### Table: band gap, density of states near the Fermi level, formation energy and volume per atom for crystals that contain yttrium

This page gives calculated band gap, density of states near the Fermi level, formation energy and volume per atom for 11 crystals that contain yttrium. The calculations were done in VASP 6.6.1 at the PBE level. Measured volumes are usually slightly smaller than those from PBE, so the calculated densities are slightly too low.

| crystal | structure | band gap (eV) | DOS within 0.2 eV of the Fermi level (states/eV per atom) | formation energy (eV/atom) | volume per atom (Å³) |
|---|---|---|---|---|---|
| YInSb2N4 | Pmm2 | 0.0 | 0.160 | 0.0258 | 14.992 |
| Y6MgAg | P-6m2 | 0.0 | 1.456 | 0.0049 | 28.928 |
| YNbZnNi | Pm | 0.0 | 1.029 | -0.0482 | 18.235 |
| La2Y2Si3 | P-6m2 | 0.0 | 1.070 | -0.3842 | 31.524 |
| Y2InPdGe4 | P4/mmm | 0.0 | 0.497 | -0.5113 | 20.305 |
| LaYNi2Se6 | P4/mmm | 0.0 | 0.593 | -0.8003 | 21.572 |
| YAlPd | P-62m | 0.0 | 0.726 | -0.8751 | 20.094 |
| Y4InPd4Bi | P4/m | 0.0 | 0.643 | -0.8769 | 22.770 |
| Y2MnAlO6 | R-3 | 0.0 | 0.394 | -2.9121 | 10.944 |
| YTiO3 | cubic perovskite | 0.0 | 0.393 | -2.9811 | 11.738 |
| YTiAl2O6 | P-3m1 | 0.0 | 0.268 | -3.0190 | 11.056 |

On the whole, the density of states near the Fermi level and the volume per atom go up together: a higher density of states near the Fermi level tends to come with a larger volume per atom. The trend breaks for YNbZnNi and LaYNi2Se6. YNbZnNi has a density of states near the Fermi level of 1.029 states/eV per atom and LaYNi2Se6 one of 0.593 states/eV per atom, yet the volume per atom is 18.235 Å³ for YNbZnNi and 21.572 Å³ for LaYNi2Se6, so smaller for YNbZnNi. Y2MnAlO6 and YInSb2N4 are a further case. With a density of states near the Fermi level of 0.394 states/eV per atom against 0.160 states/eV per atom, Y2MnAlO6 has the higher density of states near the Fermi level, and still its volume per atom is smaller: 10.944 Å³ for Y2MnAlO6, 14.992 Å³ for YInSb2N4. If we split the table, the 3 crystals that contain oxygen average 11.246 Å³ in volume per atom, and the remaining ones 22.303 Å³.